## Results: density and volume per atom of crystals that contain cobalt

The values of density and volume per atom shown here for 6 crystals that contain cobalt come from BLYP calculations carried out in VASP. The mean atomic mass depends only on the formula, so it is not an outcome of the calculations. BLYP usually gives volumes slightly larger than measured, and so densities slightly too low.

\begin{tabular}{lrrrr}
\hline
crystal & structure & density (g/cm³) & volume per atom (Å³) & mean atomic mass (u) \\
\hline
Ga2CoS4 & I-4 & 3.4 & 22.53 & 46.7 \\
CoO & rock salt & 6.3 & 9.94 & 37.5 \\
CoO & R-3m & 6.3 & 9.89 & 37.5 \\
CoO & WC type & 6.3 & 9.88 & 37.5 \\
TiCo & CsCl type & 6.5 & 13.69 & 53.4 \\
CoO & CsCl type & 6.7 & 9.34 & 37.5 \\
\hline
\end{tabular}

In this set, CoO (CsCl type) has the smallest volume per atom, at 9.34 Å³, and Ga2CoS4 the largest volume per atom, at 22.53 Å³. Broadly speaking, crystals whose volume per atom is larger mostly have a higher mean atomic mass too. This does not hold for Ga2CoS4 and TiCo. The volume per atom of Ga2CoS4 is larger (22.53 Å³ against 13.69 Å³), but its mean atomic mass of 46.7 u is lower than the 53.4 u of TiCo.